In MACE 0.3.16, with MACE-MPA-0, the elastic constant C12, elastic constant C11, mean nearest-neighbour distance and elastic constant C33 were calculated for 12 crystals of space group P3m1, and the table reports the results.

| crystal | C12 (GPa) | C11 (GPa) | mean nearest-neighbour distance (Å) | C33 (GPa) |
|---|---|---|---|---|
| Hg6TeSe2S3 | 31.0 | 63.49 | 2.65 | 73 |
| SrZn2AsP | 35.0 | 110.43 | 2.63 | 117 |
| InCo3CuAg | 102.5 | 237.09 | 2.57 | 251 |
| MnNiPt | 100.5 | 227.39 | 2.55 | 277 |
| MgZn2CdSe4 | 38.1 | 74.50 | 2.54 | 91 |
| CoNiRu2 | 163.2 | 433.60 | 2.53 | 389 |
| TaCo3Ru2 | 182.5 | 337.39 | 2.53 | 353 |
| TaNbCo8Mo2 | 159.9 | 347.07 | 2.47 | 333 |
| MgZn5TeS5 | 41.1 | 84.94 | 2.40 | 118 |
| Co7SiGe | 182.6 | 363.31 | 2.37 | 393 |
| MgCd3O4 | 69.8 | 115.35 | 2.13 | 147 |
| Ti2NiCN2 | 161.9 | 335.76 | 2.05 | 228 |

Where the elastic constant C33 is higher, the elastic constant C11 is usually higher too. The tendency does not hold for MnNiPt and Ti2NiCN2. Of the two, MnNiPt has the higher elastic constant C33 (277 GPa against 228 GPa), while its elastic constant C11 is lower: 227.39 GPa against 335.76 GPa.

On average, the elastic constant C11 is 343.69 GPa for the 5 crystals that contain cobalt and 144.55 GPa for the rest. At 433.60 GPa, the elastic constant C11 of CoNiRu2 is the highest in the set. That of Hg6TeSe2S3, 63.49 GPa, is the lowest.